Calculations with PET-MAD-S 1.6, run in UPET 0.3.1, provide the mean nearest-neighbour distance, elastic constant C33 and Young's modulus of the 12 crystals of three elements in the table below.

| crystal | mean nearest-neighbour distance (Å) | C33 (GPa) | Young's modulus (GPa) |
|---|---|---|---|
| KSnBi (P6_3mc) | 3.2068 | 31.3 | 31 |
| SrHgBr3 (R3c) | 3.0263 | 33.4 | 18 |
| MgSn2Bi2 (R-3m) | 3.0652 | 52.9 | 52 |
| ZnCd4Te5 (R3m) | 2.7778 | 69.9 | 36 |
| MgZnSe2 (P-6m2) | 2.5213 | 70.3 | 54 |
| CdPbS2 (R-3m) | 2.8061 | 100.6 | 67 |
| ScTaP2 (P-6m2) | 2.5599 | 232.2 | 198 |
| Cu2PdO4 (I4_1/a) | 1.8752 | 251.9 | 140 |
| ZrTaB2 (R-3m) | 2.3498 | 312.3 | 292 |
| WSiAs (P4/nmm) | 2.5649 | 341.8 | 214 |
| V3WP4 (P-3m1) | 2.3926 | 380.5 | 315 |
| Ta4NbC5 (P-6m2) | 2.2676 | 523.0 | 261 |

The lowest Young's modulus belongs to SrHgBr3 (18 GPa), the highest Young's modulus to V3WP4 (315 GPa). In most cases, a crystal with a higher elastic constant C33 also shows a higher Young's modulus. Compare SrHgBr3 with KSnBi: the elastic constant C33 is 33.4 GPa for SrHgBr3 and 31.3 GPa for KSnBi, while the Young's modulus is 18 GPa and 31 GPa. So the crystal with the higher elastic constant C33 here has the lower Young's modulus. If we average over the 3 crystals that contain tantalum, we obtain a Young's modulus of 250 GPa. The remaining crystals give 103 GPa.